## Table of mean nearest-neighbour distance and minimum optical phonon frequency: crystals of space group Fm-3m

I ran MEAM calculations in LAMMPS for 6 crystals of space group Fm-3m and collected their mean nearest-neighbour distance and minimum optical phonon frequency in the table below.

```
crystal	mean nearest-neighbour distance (Å)	min. optical phonon at Γ (cm⁻¹)
CoPt7	2.750	89.4
MnFeCo6	2.515	121.4
MnFeNi6	2.517	134.7
FeCoNi6	2.505	141.3
Ni3Pd	2.502	212.7
AlFe3	2.493	232.3
```

Sorting by minimum optical phonon frequency roughly reverses the order by mean nearest-neighbour distance, since higher minimum optical phonon frequencies tend to come with smaller mean nearest-neighbour distances. An exception is MnFeNi6: its minimum optical phonon frequency is higher than that of MnFeCo6 (134.7 cm⁻¹ against 121.4 cm⁻¹), yet its mean nearest-neighbour distance is larger (2.517 Å against 2.515 Å). The mean nearest-neighbour distance ranges from 2.493 Å for AlFe3 to 2.750 Å for CoPt7.